# Films that contain gallium and their calculated ionisation energy and band gap

This table reports calculated ionisation energy and band gap for 8 films that contain gallium. The calculations were made with PBE+D3(BJ) in SIESTA. All structures had first been relaxed using PBEsol.

```json
[
  {"crystal": "Al2GaAs3(100)", "crystal structure": "I-4m2", "film": "4.0 Å", "ionisation energy (eV)": 5.4, "band gap (eV)": 1.84},
  {"crystal": "Al2Ga3Sb2As3(11-20)", "crystal structure": "R3m", "film": "4.1 Å", "ionisation energy (eV)": 5.1, "band gap (eV)": 1.59},
  {"crystal": "GaAlAs2(11-20)", "crystal structure": "P3m1", "film": "8.0 Å", "ionisation energy (eV)": 5.3, "band gap (eV)": 1.51},
  {"crystal": "Al2GaIn2As5(11-20)", "crystal structure": "R3m", "film": "8.3 Å", "ionisation energy (eV)": 5.1, "band gap (eV)": 1.19},
  {"crystal": "GaAlN2(110)", "crystal structure": "P4/mmm", "film": "8.3 Å", "ionisation energy (eV)": 4.3, "band gap (eV)": 1.01},
  {"crystal": "GaInN2(11-20)", "crystal structure": "P3m1", "film": "5.0 Å", "ionisation energy (eV)": 5.1, "band gap (eV)": 0.68},
  {"crystal": "Al4Ga2Bi3Sb3(11-20)", "crystal structure": "–", "film": "9 Å, Bi at the surface", "ionisation energy (eV)": 4.1, "band gap (eV)": 0.54},
  {"crystal": "GaSb(10-10)", "crystal structure": "wurtzite", "film": "14.9 Å", "ionisation energy (eV)": 4.3, "band gap (eV)": 0.51}
]
```

A larger band gap usually goes together with a higher ionisation energy in this table. Al2Ga3Sb2As3(11-20) does not fit this tendency: its band gap is larger than that of GaAlAs2(11-20) (1.59 eV against 1.51 eV), yet its ionisation energy is lower (5.1 eV against 5.3 eV). Of the crystals in the table, Al2GaAs3(100) has the largest band gap (1.84 eV) and GaSb(10-10) the smallest (0.51 eV).